### Density of states near the Fermi level and work function computed for a set of films that contain silicon

The table lists density of states near the Fermi level and work function for 10 films that contain silicon, calculated with RPBE in VASP 6.6.1. Structural relaxation was carried out in advance with PBE, and the values were calculated for those structures.

```
crystal        crystal structure    film  DOS within 0.2 eV of the Fermi level (states/eV per atom)  work function (eV)
BaSi2(11-20)           CdI2 type  12.2 Å                                                       0.30                 2.9
ZrTiSi4(110)                F222   4.3 Å                                                       0.45                 3.5
TiSiGe(001)                 C2/c   8.7 Å                                                       0.74                 3.7
NbSi2(0001)               P6_422  11.0 Å                                                       0.79                 4.0
Ni2SiGe(010)              Pmc2_1  11.5 Å                                                       0.50                 4.2
TiSi2(100)                  Cmcm   8.9 Å                                                       0.58                 4.4
RhSi(001)                 P2_1/c   7.7 Å                                                       0.39                 4.5
HfNi2Si2(100)             I4/mmm   7.5 Å                                                       0.84                 4.5
NiPtSi2(100)              Pmn2_1   7.0 Å                                                       0.44                 4.7
FeSi2(111)              fluorite   9.3 Å                                                       0.72                 4.8
```

Sorting the crystals by density of states near the Fermi level does not bring any clear order into their work functions. In density of states near the Fermi level, the table spans from BaSi2(11-20), at 0.30 states/eV per atom, up to HfNi2Si2(100), at 0.84 states/eV per atom.